For 8 crystals of two elements, the volumes per atom given here were calculated with PBE, using VASP. The mean atomic mass is taken from the formula of each crystal, not from the calculations.

<table>
<tr><th>crystal</th><th>structure</th><th>mean atomic mass (u)</th><th>volume per atom (Å³)</th></tr>
<tr><td>AuI3</td><td>Fm-3m</td><td>144</td><td>30.76</td></tr>
<tr><td>SnTe</td><td>I-4m2</td><td>123</td><td>46.79</td></tr>
<tr><td>Y2Te</td><td>I4/mmm</td><td>102</td><td>29.00</td></tr>
<tr><td>W2Si3</td><td>Cmmm</td><td>90</td><td>19.55</td></tr>
<tr><td>Al2Pt</td><td>P4/mbm</td><td>83</td><td>16.76</td></tr>
<tr><td>CsNi3</td><td>Cu3Au type</td><td>77</td><td>16.95</td></tr>
<tr><td>FeSi3</td><td>ReO3 type</td><td>35</td><td>19.98</td></tr>
<tr><td>B3P2</td><td>Pn-3m</td><td>19</td><td>10.56</td></tr>
</table>

The volume per atom is largest for SnTe and smallest for B3P2, with values of 46.79 Å³ and 10.56 Å³. As a rule, though with some exceptions, the crystals with the higher mean atomic masses also have the larger volumes per atom. For Al2Pt (mean atomic mass 83 u, volume per atom 16.76 Å³) and FeSi3 (mean atomic mass 35 u, volume per atom 19.98 Å³), the tendency fails: the higher mean atomic mass belongs to Al2Pt, yet its volume per atom is smaller.